### Crystals of space group Amm2 that contain oxygen: formation energy and band gap

The table lists formation energy and band gap for 9 crystals of space group Amm2 that contain oxygen, calculated with PBE+D3(BJ) in GPAW. The mean atomic mass is fixed by the formula and is not a result of the runs.

```
crystal,formation energy (eV/atom),band gap (eV),mean atomic mass (u)
ZrGePb2O6,-1.97,2.1,67
MgSnO2,-1.73,0.6,44
MgPbO2,-1.60,0.7,66
MgZn2CdO4,-1.59,0.8,41
Bi4BrCl3O4,-1.36,2.5,91
CdSn3O4,-1.20,0.0,67
CdSnO2,-1.13,0.0,66
Zn5CdO6,-1.07,0.0,45
CdNiO4,-0.29,0.0,39
```

A higher formation energy generally goes with a smaller band gap here, though not in every case. One exception: the formation energy of Bi4BrCl3O4 is higher than that of MgSnO2, -1.36 eV/atom against -1.73 eV/atom, yet its band gap, 2.5 eV, is larger than 0.6 eV. For the 5 crystals that contain cadmium, mean band gap is 0.2 eV. For all others it is 1.5 eV.

Whether each crystal can be made is not shown by calculations of this kind, and some are known only on paper.